Screening of crystals that contain titanium by maximum zone-centre phonon frequency without LO shift, bulk modulus, elastic constant C44 and elastic constant C11

Here are 11 crystals that contain titanium with their maximum zone-centre phonon frequency without LO shift, bulk modulus, elastic constant C44 and elastic constant C11. Every value was computed with PET-OMat-S, and the runs were done in UPET 0.3.1.

| crystal | structure | max. phonon at Γ, no LO shift (cm⁻¹) | bulk modulus (GPa) | C44 (GPa) | C11 (GPa) |
|---|---|---|---|---|---|
| TiInAs2 | P3m1 | 271 | 52.71 | 7.50 | 73 |
| TiCrSiC | R3m | 680 | 160.71 | 13.75 | 239 |
| Ti2AlPt2P | R3m | 320 | 137.52 | 43.98 | 210 |
| TiCoNiSi2 | I-4m2 | 541 | 167.94 | 66.90 | 216 |
| TiCoCuRu | P4mm | 271 | 170.53 | 80.05 | 227 |
| Ti2Al5Co | P4/mmm | 385 | 116.66 | 89.66 | 210 |
| Ti4Sn2CN | P-3m1 | 613 | 132.02 | 90.33 | 216 |
| TiCu2W | P4/mmm | 236 | 167.64 | 99.96 | 228 |
| Ti3SeS2 | P-6m2 | 353 | 126.35 | 128.80 | 203 |
| Hf2TiNb2C5 | I4mm | 676 | 252.96 | 157.13 | 487 |
| ZrTiC2 | P-3m1 | 680 | 225.81 | 164.90 | 447 |

There is a general tendency for a higher bulk modulus to come with a higher elastic constant C11, with some exceptions. Compare TiCrSiC with TiCoNiSi2: the elastic constant C11 is higher for TiCrSiC (239 GPa against 216 GPa), while the bulk modulus is lower (160.71 GPa against 167.94 GPa). Of all the crystals, 4 contain carbon. Their mean bulk modulus is 192.88 GPa, against 134.19 GPa for the remaining ones.